### Table of lattice parameter a and density for crystals of space group P4/nmm that contain tellurium

For 12 crystals of space group P4/nmm that contain tellurium, the table gives the lattice parameter a and density as calculated with rev-vdW-DF2 in VASP.

<table>
<tr><th>crystal</th><th>a (Å)</th><th>density (g/cm³)</th></tr>
<tr><td>GeSnTe2</td><td>5.30</td><td>6.21</td></tr>
<tr><td>Pb2TeSe</td><td>4.49</td><td>8.05</td></tr>
<tr><td>SnPbTeSe</td><td>4.44</td><td>7.17</td></tr>
<tr><td>CdSnTeSe</td><td>4.27</td><td>6.57</td></tr>
<tr><td>Bi2Te2O</td><td>4.22</td><td>8.05</td></tr>
<tr><td>Bi2Te</td><td>3.94</td><td>9.57</td></tr>
<tr><td>FeCuTeO</td><td>3.88</td><td>6.08</td></tr>
<tr><td>AlAuTeSe</td><td>3.83</td><td>7.67</td></tr>
<tr><td>P2Te</td><td>3.75</td><td>4.81</td></tr>
<tr><td>ZrSiTe</td><td>3.70</td><td>6.26</td></tr>
<tr><td>FeTe</td><td>3.62</td><td>7.21</td></tr>
<tr><td>Ta2Te</td><td>3.45</td><td>12.54</td></tr>
</table>

- The lattice parameter a does not follow the density in any clear way here.
- Averaging the lattice parameter a gives 4.67 Å over the 3 crystals that contain tin and 3.88 Å over the others.
- GeSnTe2 and ZrSiTe show that a similar density (6.21 g/cm³ and 6.26 g/cm³) can go with clearly different lattice parameters a (5.30 Å and 3.70 Å).